We calculated the density and mean nearest-neighbour distance of 10 crystals of space group P-3m1 with PBEsol in GPAW. The table gives the values. The mean atomic mass in the table was not a result of the calculations but followed from the formula of each crystal.

| crystal | mean atomic mass (u) | density (g/cm³) | mean nearest-neighbour distance (Å) |
|---|---|---|---|
| In2Au9Sn | 177 | 16.1 | 2.93 |
| Hf3Fe6Sn2C | 93 | 11.6 | 2.42 |
| CrCoTe2 | 92 | 8.0 | 2.66 |
| TiNbCrN3 | 39 | 6.9 | 2.10 |
| Ba3Nb2SnO9 | 57 | 6.3 | 2.16 |
| CaMn2Te3 | 89 | 5.8 | 2.89 |
| YAl2Ge2 | 58 | 4.7 | 2.62 |
| Sr3As2 | 83 | 4.3 | 3.13 |
| Si5Ge | 36 | 2.9 | 2.37 |
| NaLi2H3 | 7 | 1.1 | 2.11 |

Of the crystals in the table, Sr3As2 had the largest mean nearest-neighbour distance, at 3.13 Å, and TiNbCrN3 the smallest mean nearest-neighbour distance, at 2.10 Å. A higher mean atomic mass tended to go with a larger mean nearest-neighbour distance in this set. Hf3Fe6Sn2C did not follow this tendency. Its mean atomic mass was higher than that of Sr3As2 (93 u against 83 u), yet its mean nearest-neighbour distance was smaller, at 2.42 Å against 3.13 Å. Ba3Nb2SnO9 and YAl2Ge2 had nearly the same mean atomic mass (57 u and 58 u) but a clearly different mean nearest-neighbour distance: 2.16 Å against 2.62 Å.